The table covers 9 crystals that contain sulfur. Their minimum direct gaps were obtained from calculations with HSE06 in VASP. All calculations start from structures previously relaxed with PBEsol. The mean atomic mass is not a result of the calculations. It follows from the formula.

| crystal | minimum direct gap (eV) | mean atomic mass (u) |
|---|---|---|
| In2CS (P3m1) | 0.495 | 68.4 |
| PdSnS (Pca2_1) | 0.523 | 85.7 |
| Zn2Pb2Te2SeS (P3m1) | 1.872 | 113.9 |
| Cd6TeS5 (P31m) | 1.984 | 80.2 |
| LiLu4AlS8 (F-43m) | 2.160 | 70.7 |
| CdS (P6_3mc) | 2.241 | 72.2 |
| FeRuS4 (P2/m) | 2.311 | 47.5 |
| NbCu3S4 (P-43m) | 3.189 | 51.5 |
| MgZn2S3 (P3m1) | 3.601 | 41.9 |

Crystals with a higher mean atomic mass tend to have a smaller minimum direct gap. Cd6TeS5 and In2CS do not follow this: Cd6TeS5 has the higher mean atomic mass (80.2 u against 68.4 u), but its minimum direct gap is larger (1.984 eV against 0.495 eV). MgZn2S3 has the largest minimum direct gap in the table (3.601 eV), and In2CS has the smallest minimum direct gap (0.495 eV).